### Calculated density of states near the Fermi level and Fermi velocity of crystals that contain silver

The density of states near the Fermi level and Fermi velocity of 7 crystals that contain silver were calculated with PBE by means of VASP. The values are reported in the table below. All calculations were performed on structures that had been relaxed with PBEsol beforehand. No calculation enters the mean atomic mass, which is fixed by the formula of each crystal.

| crystal | structure | DOS within 0.2 eV of the Fermi level (states/eV per atom) | mean atomic mass (u) | mean Fermi velocity (×10⁵ m/s) |
|---|---|---|---|---|
| Ag2Au | R-3m | 0.267 | 138 | 12.888 |
| In2NiAg | Heusler | 0.273 | 99 | 10.102 |
| TiCuAgRu | P4mm | 0.322 | 80 | 3.872 |
| Ag3Pd | P-6m2 | 0.355 | 108 | 8.730 |
| Al2CoAg | P4mm | 0.424 | 55 | 4.737 |
| CoCuAgMo | F-43m | 1.038 | 82 | 1.933 |
| NiAgRu2 | I4/mmm | 1.253 | 92 | 3.519 |

A tendency is seen for the Fermi velocity to decrease as the density of states near the Fermi level increases: crystals with a higher density of states near the Fermi level mostly show a lower Fermi velocity. Comparison of Ag3Pd with TiCuAgRu shows a departure from this pattern. The density of states near the Fermi level of Ag3Pd is higher (0.355 states/eV per atom compared with 0.322 states/eV per atom), whereas its Fermi velocity is higher (8.730 ×10⁵ m/s compared with 3.872 ×10⁵ m/s).